Exercise: comparing electron affinity, minimum direct gap and surface energy across films that contain copper

The table below lists the electron affinity, minimum direct gap and surface energy of 20 films that contain copper, all calculated with PBE in VASP 6.6.1.

| crystal | crystal structure | film | electron affinity (eV) | minimum direct gap (eV) | surface energy (J/m²) |
|---|---|---|---|---|---|
| SrCuP(11-20) | P6_3/mmc | 8.3 Å | 2.65 | 0.6 | 0.9 |
| LaCuSO(100) | P4/nmm | 4.0 Å | 2.92 | 1.3 | 0.7 |
| AlCuO2(11-20) | P6_3/mmc | 5.8 Å | 3.33 | 1.5 | 1.1 |
| CuI(10-10) | wurtzite | 14.9 Å | 3.34 | 1.4 | 0.1 |
| InCuTe2(11-20) | P3m1 | 4.4 Å | 3.76 | 1.2 | 0.2 |
| GaCuTeSe(010) | Cc | 4.2 Å | 3.77 | 1.6 | 0.2 |
| Cu3Ag2BrCl4(11-20) | R3m | 3.9 Å | 3.79 | 1.1 | 0.0 |
| ScCuS2(11-20) | P3m1 | 9.4 Å | 3.85 | 1.2 | 0.6 |
| CuBS2(110) | I-42d | 7.1 Å | 3.88 | 1.5 | 0.2 |
| AlIn2Cu3O6(010) | C2/m | 4.8 Å | 4.02 | 0.4 | 1.0 |
| NbCuO3(100) | C2/m | 10.2 Å | 4.09 | 1.4 | 0.4 |
| CuSbS2(010) | Pnma | 3.8 Å | 4.14 | 1.1 | 0.1 |
| InCuO2(11-20) | P3m1 | 3.5 Å | 4.20 | 1.0 | 0.4 |
| CuCl(10-10) | wurtzite | 16.6 Å | 4.23 | 0.9 | -0.1 |
| AlInCu2O4(11-20) | P-3m1 | 7.8 Å | 4.28 | 0.3 | 0.7 |
| TiCu4S4(001) | I-42m | 5.3 Å | 4.28 | 1.2 | 0.3 |
| Cu2O(111) | Pn-3m | 10.0 Å | 4.33 | 0.5 | 0.7 |
| InCuSe2(100) | Pmn2_1 | 6.2 Å | 4.37 | 0.6 | 0.3 |
| GaInCu2O4(11-20) | P-3m1 | 8.0 Å | 4.42 | 0.2 | 0.7 |
| CuTe2Br(010) | P2_1/c | 12.0 Å | 5.25 | 0.2 | 0.3 |

- Of all the crystals listed, CuTe2Br(010) has the largest electron affinity, 5.25 eV, while SrCuP(11-20) has the smallest, 2.65 eV.
- Now compare electron affinity with minimum direct gap. On the whole, the crystals with a larger electron affinity are the ones whose minimum direct gap is smaller.
- An exception appears with NbCuO3(100) and SrCuP(11-20). Although NbCuO3(100) has the larger electron affinity (4.09 eV against 2.65 eV), its minimum direct gap of 1.4 eV is larger than the 0.6 eV of SrCuP(11-20).
- A useful pair to look at is AlIn2Cu3O6(010) and NbCuO3(100). With an electron affinity of 4.02 eV and 4.09 eV they are close, yet the minimum direct gap is 0.4 eV for AlIn2Cu3O6(010) and 1.4 eV for NbCuO3(100).